Below are the maximum zone-centre phonon frequency without LO shift, band gap, elastic constant C44 and shear modulus of 11 crystals that contain sodium. The values are results of PBEsol calculations carried out with the unnamed plane-wave code.

| crystal | max. phonon at Γ, no LO shift (cm⁻¹) | band gap (eV) | C44 (GPa) | shear modulus (GPa) |
|---|---|---|---|---|
| NaIn2 (P6/mmm) | 145.9 | 0.00 | 8.79 | 11.1 |
| NaAg2 (P6/mmm) | 178.6 | 0.00 | 7.39 | 18.3 |
| NaAu2 (P6/mmm) | 184.2 | 0.00 | 11.23 | 24.1 |
| NaAsSe2 (R-3m) | 227.4 | 0.70 | 25.47 | 27.5 |
| NaNi2 (cubic Laves) | 299.7 | 0.00 | 62.27 | 57.3 |
| NaZn2AlTe4 (I-42m) | 311.1 | 1.23 | 13.33 | 11.5 |
| NaCoO2 (R-3m) | 575.9 | 0.85 | 75.51 | 93.0 |
| Na3CrF6 (P-31c) | 595.8 | 2.45 | 17.53 | 17.9 |
| NaHf2BiO6 (R3) | 782.3 | 3.19 | 71.26 | 69.6 |
| KNaTa2O6 (P4/mmm) | 871.8 | 2.21 | 84.90 | 120.2 |
| NaNbO3 (R3c) | 903.6 | 2.73 | 40.94 | 52.5 |

Crystals with a higher maximum zone-centre phonon frequency without LO shift mostly also have a larger band gap. This does not hold for NaNi2 and NaAsSe2: NaNi2 has the higher maximum zone-centre phonon frequency without LO shift of the two, 299.7 cm⁻¹ compared with 227.4 cm⁻¹, while its band gap of 0.00 eV is smaller than the 0.70 eV of NaAsSe2.